## Calculated Debye temperature, formation energy and longitudinal speed of sound of crystals that contain silicon

Each row gives one of 9 crystals that contain silicon. The columns hold the Debye temperature, formation energy and longitudinal speed of sound, as calculated with SevenNet-0 in SevenNet.

<table>
<tr><th>crystal</th><th>structure</th><th>elastic Debye temperature (K)</th><th>formation energy (eV/atom)</th><th>longitudinal speed of sound (km/s)</th></tr>
<tr><td>Si9Ge</td><td>R3m</td><td>505.9</td><td>-0.002</td><td>7.623</td></tr>
<tr><td>NbWSi4</td><td>Cmmm</td><td>395.6</td><td>-0.418</td><td>6.221</td></tr>
<tr><td>HfCo2NiSi4</td><td>Pm</td><td>336.7</td><td>-0.468</td><td>5.316</td></tr>
<tr><td>NiPtSiGe</td><td>Pmn2_1</td><td>224.7</td><td>-0.511</td><td>4.169</td></tr>
<tr><td>Pd6Si2Ge</td><td>P-62c</td><td>224.8</td><td>-0.635</td><td>4.540</td></tr>
<tr><td>ZrTi2NiSi4</td><td>Pm</td><td>408.8</td><td>-0.672</td><td>6.238</td></tr>
<tr><td>LuTaSiGeO8</td><td>I-4m2</td><td>493.5</td><td>-2.696</td><td>6.498</td></tr>
<tr><td>Hf6SiSnO16</td><td>C2/m</td><td>481.3</td><td>-3.151</td><td>6.250</td></tr>
<tr><td>Lu2HfSiO7</td><td>Cm</td><td>350.4</td><td>-3.436</td><td>5.044</td></tr>
</table>

In this table, the longitudinal speed of sound tends to be higher where the Debye temperature is higher. Lu2HfSiO7 and HfCo2NiSi4 do not fit the tendency. The Debye temperature is 350.4 K for Lu2HfSiO7 and 336.7 K for HfCo2NiSi4. The longitudinal speed of sound is 5.044 km/s for Lu2HfSiO7 and 5.316 km/s for HfCo2NiSi4, so the longitudinal speed of sound of Lu2HfSiO7 is lower. Si9Ge has the highest longitudinal speed of sound in the table, at 7.623 km/s. NiPtSiGe has the lowest, at 4.169 km/s.